Here 16 crystals of 5 elements are listed with mean nearest-neighbour distance and band gap. These values were calculated in GPAW 26.7.0 with PBE. Unlike the other columns, the mean atomic mass follows directly from the formula.

| crystal | structure | mean atomic mass (u) | mean nearest-neighbour distance (Å) | band gap (eV) |
|---|---|---|---|---|
| Ba4Zr2Hf2S11O | I4/mmm | 73 | 2.588 | 0.62 |
| YSc2Al2InN6 | C2 | 36 | 2.141 | 1.53 |
| BaZnBO3F | P-6 | 40 | 1.789 | 3.66 |
| HfTiCo3Si3Ge | Pm | 62 | 2.397 | 0.00 |
| BaTiSnPbO6 | Pm | 61 | 2.104 | 2.13 |
| Sn2Pb2TeSe2S | Pmmm | 121 | 3.032 | 0.00 |
| Cs2SnPbI5Cl | Pmmm | 126 | 3.336 | 0.99 |
| SrTiSnPbO6 | F-43m | 56 | 2.156 | 2.92 |
| Ta2PtWSi2Ge2 | Pm | 118 | 2.540 | 0.00 |
| AlFeBiAsO6 | R3 | 46 | 1.897 | 0.86 |
| BaSrZrSnO6 | F-43m | 53 | 2.251 | 4.05 |
| KScHfSnO6 | Pm | 48 | 2.083 | 2.60 |
| TiWMoSnS8 | P-1 | 59 | 2.436 | 0.00 |
| CaNbCrPbO6 | F-43m | 49 | 2.137 | 0.68 |
| In2Cu2TeSe2S | C2 | 84 | 2.444 | 0.00 |
| Al2In6Sb2As5P | Imm2 | 87 | 2.576 | 0.00 |

The mean nearest-neighbour distance ranges from 1.789 Å for BaZnBO3F to 3.336 Å for Cs2SnPbI5Cl. The mean atomic mass and the mean nearest-neighbour distance tend to rise together in this table.

The tendency fails for BaTiSnPbO6 and BaSrZrSnO6. The mean atomic mass is 61 u for BaTiSnPbO6 and 53 u for BaSrZrSnO6. The mean nearest-neighbour distance is 2.104 Å for BaTiSnPbO6 and 2.251 Å for BaSrZrSnO6, so that of BaTiSnPbO6 is smaller. The comparison of KScHfSnO6 with YSc2Al2InN6 gives one more exception. The mean atomic mass is 48 u for KScHfSnO6 and 36 u for YSc2Al2InN6, so KScHfSnO6 has the higher value. The mean nearest-neighbour distance is 2.083 Å for KScHfSnO6 and 2.141 Å for YSc2Al2InN6, which makes it smaller for KScHfSnO6.